### Longitudinal speed of sound, bulk modulus, Poisson's ratio and shear modulus for a set of crystals of space group Cm that contain phosphorus

This table gives calculated values of longitudinal speed of sound, bulk modulus, Poisson's ratio and shear modulus for 16 crystals of space group Cm that contain phosphorus. The calculations were done with PET-OMat-S in UPET.

| crystal | longitudinal speed of sound (km/s) | bulk modulus (GPa) | Poisson's ratio | shear modulus (GPa) |
|---|---|---|---|---|
| Na5Sb5P6H2 | 3.26 | 21.47 | 0.26 | 12 |
| Ga4Bi2AsP | 3.58 | 45.09 | 0.27 | 24 |
| Al2Ga3Sb4P | 4.43 | 49.94 | 0.25 | 30 |
| GeSnAsP | 3.99 | 51.93 | 0.27 | 28 |
| AlGa3Sb2P2 | 4.83 | 56.40 | 0.24 | 36 |
| Ga4SbAs2P | 4.65 | 57.25 | 0.24 | 37 |
| AlGa3SbAs2P | 4.89 | 59.32 | 0.24 | 37 |
| Al2Ga3SbAs3P | 5.02 | 60.04 | 0.24 | 38 |
| Ga4In2As3P3 | 4.81 | 61.29 | 0.25 | 37 |
| Al4In2As5P | 5.14 | 62.63 | 0.26 | 35 |
| Zn3Al3AsP2S3 | 6.05 | 70.69 | 0.27 | 39 |
| Al3Ga2InP6 | 6.35 | 74.94 | 0.26 | 44 |
| Al3Ga3P2N4 | 7.69 | 132.95 | 0.24 | 82 |
| WMoAs2P2 | 5.84 | 156.23 | 0.23 | 101 |
| Nb2AsP | 6.50 | 172.01 | 0.26 | 97 |
| TaNb5As3P3 | 6.24 | 175.55 | 0.27 | 97 |

The longitudinal speed of sound ranges from 3.26 km/s for Na5Sb5P6H2 up to 7.69 km/s for Al3Ga3P2N4. The bulk modulus and the longitudinal speed of sound tend to rise together in this table, although not without exception. Compare TaNb5As3P3 with Al3Ga3P2N4. Although TaNb5As3P3 has the higher bulk modulus of the two (175.55 GPa and 132.95 GPa), its longitudinal speed of sound of 6.24 km/s is lower than the 7.69 km/s of Al3Ga3P2N4. The 6 crystals that contain antimony have a mean longitudinal speed of sound of 4.51 km/s, while the rest have a mean of 5.62 km/s.